**Density, volume per atom and density of states near the Fermi level of crystals that contain titanium**

We calculated the density, volume per atom and density of states near the Fermi level of 16 crystals that contain titanium with SOGGA, using VASP. The table collects the results.

```
crystal          density (g/cm³)  volume per atom (Å³)  DOS within 0.2 eV of the Fermi level (states/eV per atom)
TiVCN (P4mm)               5.740                 9.028                                                      0.525
TiMoCN (P4mm)              7.250                 9.725                                                      0.516
TiNbCN (P4mm)              6.817                10.157                                                      0.379
TiTa3C4 (Pmmm)            12.437                10.660                                                      0.330
Ti4CN2 (I-4m2)             5.122                10.721                                                      0.648
TiVN (P4/nmm)              5.820                10.730                                                      0.466
HfTiCN (P4mm)              9.742                10.755                                                      0.248
TiVC (P4/nmm)              5.419                11.319                                                      0.760
Ti2Ta2CN (P3m1)           10.399                12.871                                                      0.665
TiCu (P4/nmm)              6.734                13.737                                                      0.600
TiSi (Cmcm)                4.380                14.399                                                      0.374
TiPd (Pmma)                8.569                14.949                                                      1.176
TiPdGe (P-62m)             8.312                15.111                                                      0.542
TiVAs (P4/nmm)             6.337                15.176                                                      0.626
Ti5Se4 (I4/m)              5.925                17.290                                                      0.705
BaTiSe3 (P4mm)             5.699                24.597                                                      0.322
```

In this table the density and the volume per atom show no clear relation. For reference: density equals mean atomic mass over volume per atom, and with u and Å³ a factor of 1.6605 converts the result to g/cm³. TiVN (density 5.820 g/cm³) and Ti5Se4 (density 5.925 g/cm³) are nearly level in density. In volume per atom they differ clearly, 10.730 Å³ against 17.290 Å³.